The band gap, volume per atom and density of 6 crystals of space group R3m were calculated with PBEsol, using Quantum ESPRESSO, and are collected in the table.

```
crystal     band gap (eV)  volume per atom (Å³)  density (g/cm³)
Co2NiRuSi8            0.0                 13.13            5.295
Ti2FeCoSb2            0.0                 16.64            7.550
Ti2AlC                0.0                 13.62            4.107
B5Sb2AsP2             0.3                 14.43            4.999
B2AsP                 0.9                 12.59            4.204
AlB4P4N               1.0                 11.52            3.000
```

Separating the 3 crystals that contain boron from the others gives mean band gap values of 0.7 eV and 0.0 eV, respectively. A larger band gap generally goes with a smaller volume per atom in this set. B5Sb2AsP2 and Co2NiRuSi8 run counter to this trend. The band gap is 0.3 eV for B5Sb2AsP2 and 0.0 eV for Co2NiRuSi8, whereas the volume per atom is 14.43 Å³ and 13.13 Å³, so that the volume per atom of B5Sb2AsP2 is larger despite its larger band gap.